Crystals of space group P2/m: band gap, formation energy, density and bulk modulus

For 7 crystals of space group P2/m, the table gives band gap, formation energy, density and bulk modulus. Everything in it was computed with PBE in VASP.

| crystal | band gap (eV) | formation energy (eV/atom) | density (g/cm³) | bulk modulus (GPa) |
|---|---|---|---|---|
| Si3SnO8 | 2.7 | −2.256 | 5.04 | 244 |
| Sn2Pb2P2BrCl | 0.0 | −0.385 | 6.07 | 40 |
| SnPbPCl | 0.0 | −0.410 | 5.89 | 41 |
| LaLuF6 | 6.5 | −4.083 | 5.58 | 74 |
| TaWMo2 | 0.0 | −0.087 | 14.07 | 255 |
| RuOsAs4 | 0.4 | −0.301 | 9.45 | 159 |
| ScInCu2O4 | 1.3 | −1.741 | 5.30 | 126 |

There is a general tendency for the formation energy to be lower where the band gap is larger, with some exceptions. RuOsAs4 and SnPbPCl go against it. The band gap of RuOsAs4 is larger than that of SnPbPCl (0.4 eV and 0.0 eV), but the formation energy of RuOsAs4 is higher: −0.301 eV/atom compared with −0.410 eV/atom. Keep in mind that PBE tends to give band gaps smaller than the measured values.